Minimum direct gaps of crystals that contain lanthanum

Below you'll find 8 crystals that contain lanthanum with their minimum direct gaps. These are calculated values. The method was PBE0, run in VASP 6.6.1. Before these calculations, the structures were relaxed with PBE. The mean atomic mass column comes straight from the formula, not from any calculation.

```
crystal,minimum direct gap (eV),mean atomic mass (u)
LaScF6 (P2/m),8.03,37.2
LaSc2AlO6 (R3),6.67,35.2
La2O3 (P-3m1),6.28,65.2
LaY3O6 (Pm),6.22,50.2
RbLaHf2O6 (P4/mmm),5.86,67.7
La2TeO2 (I4/mmm),3.79,87.5
La3Si2N3O4 (Immm),3.33,48.2
BaLa3P3S (P-6m2),2.46,84.9
```

LaScF6 comes out with the largest minimum direct gap, 8.03 eV. At the other end is BaLa3P3S, with 2.46 eV. Minimum direct gap and mean atomic mass mostly move in opposite directions. Where the minimum direct gap is larger, the mean atomic mass is usually lower. La2O3 is one case that doesn't fit. Its minimum direct gap of 6.28 eV is larger than the 3.33 eV of La3Si2N3O4. Its mean atomic mass of 65.2 u is higher than the 48.2 u of La3Si2N3O4.